Calculations with r2SCAN in the unnamed code supplied the longitudinal speed of sound, bulk modulus and electron mean free path at 300 K shown below for 6 crystals that contain sulfur.

| crystal | structure | longitudinal speed of sound (km/s) | bulk modulus (GPa) | electron mean free path at 300 K (nm) |
|---|---|---|---|---|
| NiS | NiAs type | 5.4 | 146 | 3.16 |
| LuS | rock salt | 4.5 | 111 | 3.54 |
| ScS | rock salt | 7.2 | 107 | 2.61 |
| ScS | NiAs type | 7.4 | 104 | 5.78 |
| YS | rock salt | 5.9 | 100 | 4.01 |
| LaS | rock salt | 5.0 | 85 | 6.47 |

The electron mean free path at 300 K is longest for LaS and shortest for ScS (rock salt), the two values being 6.47 nm and 2.61 nm. A longer electron mean free path at 300 K generally goes with a lower bulk modulus in this table, with some exceptions. Compared with ScS (rock salt), NiS has the longer electron mean free path at 300 K (3.16 nm against 2.61 nm) and yet the higher bulk modulus (146 GPa against 107 GPa).